Here are 12 crystals of space group Fm-3m, with their band gaps as calculated with PBE using PySCF 2.15.1. Mean atomic mass comes straight from the formula rather than from the calculations.

| crystal | band gap (eV) | mean atomic mass (u) |
|---|---|---|
| SrTi2PbO6 | 1.8 | 49 |
| TaNb3 | 0.0 | 115 |
| Sr2HfPbO6 | 2.4 | 66 |
| Sr2HfSnO6 | 3.7 | 57 |
| Sr2HfGeO6 | 4.1 | 52 |
| K2SnBr6 | 1.1 | 75 |
| Cs2SnI6 | 0.2 | 127 |
| Fe3Pb | 0.0 | 94 |
| K2ReI6 | 0.8 | 114 |
| Ba2TiPbO6 | 1.3 | 63 |
| Cs2TlBiBr6 | 1.8 | 116 |
| Ba2TiSnO6 | 2.5 | 54 |

By and large, the higher the mean atomic mass, the smaller the band gap. Sr2HfSnO6 and SrTi2PbO6 go against this tendency. Sr2HfSnO6 has the higher mean atomic mass (57 u against 49 u), yet its band gap is larger than that of SrTi2PbO6: 3.7 eV compared with 1.8 eV. On average, the band gap comes to 3.4 eV for the 3 crystals that contain hafnium, and to 1.1 eV for the rest. Along Sr2HfGeO6 4.1 eV, Sr2HfSnO6 3.7 eV, Sr2HfPbO6 2.4 eV, with a single element moving down its group, the band gap goes down without a break.

Not every crystal listed here is guaranteed to be makeable. Calculations of this kind cannot settle that, and some exist only on paper.